## Table of calculated mean nearest-neighbour distance and density for crystals of space group R-3m

Calculations with PET-OMat-S, carried out in UPET, provided the mean nearest-neighbour distance and density of the 8 crystals of space group R-3m given in the table. Unlike the other columns, the mean atomic mass is not obtained from the calculations but from the formula of each crystal.

| crystal | mean atomic mass (u) | mean nearest-neighbour distance (Å) | density (g/cm³) |
|---|---|---|---|
| Pt | 195 | 2.797 | 20.66 |
| IrMo | 144 | 2.764 | 15.91 |
| CoRu3 | 91 | 2.609 | 11.41 |
| HfNb | 136 | 3.050 | 10.98 |
| K2Pb3Bi | 151 | 3.521 | 6.81 |
| LiSbTe2 | 96 | 3.051 | 5.54 |
| KNdTe2 | 110 | 3.294 | 4.76 |
| K | 39 | 4.700 | 0.88 |

The mean nearest-neighbour distances and densities in the table are broadly anticorrelated: crystals with a larger mean nearest-neighbour distance mostly show a lower density. Counter to this tendency, the density of Pt (20.66 g/cm³) is higher than that of CoRu3 (11.41 g/cm³), even though the mean nearest-neighbour distance of Pt is larger (2.797 Å vs 2.609 Å). The mean nearest-neighbour distance ranges from 2.609 Å for CoRu3 to 4.700 Å for K.